Results for crystals of two elements: density of states near the Fermi level and mean nearest-neighbour distance

Using the unnamed code with HSE06, we computed the density of states near the Fermi level and mean nearest-neighbour distance of 11 crystals of two elements. The table gives the values.

```
crystal               DOS within 0.2 eV of the Fermi level (states/eV per atom)  mean nearest-neighbour distance (Å)
Zr3Sn (I4/mmm)                                                             0.65                                 3.07
VAu3 (Cu3Au type)                                                          0.35                                 2.91
NbGe2 (I4/mmm)                                                             0.25                                 2.76
Sn2C (antifluorite)                                                        0.19                                 2.72
VPt (Pmma)                                                                 0.75                                 2.65
Ta3Ir (Pm-3n)                                                              0.21                                 2.64
V3W (Fm-3m)                                                                1.06                                 2.61
MoAs (Pnma)                                                                0.35                                 2.53
NiCu2 (Cmcm)                                                               0.24                                 2.49
Al2Co (antifluorite)                                                       0.49                                 2.42
ZrN (rock salt)                                                            0.28                                 2.28
```

Across the table, the density of states near the Fermi level gave no clear indication of the mean nearest-neighbour distance. The largest mean nearest-neighbour distance in the table was found for Zr3Sn, at 3.07 Å. The smallest mean nearest-neighbour distance was that of ZrN, at 2.28 Å.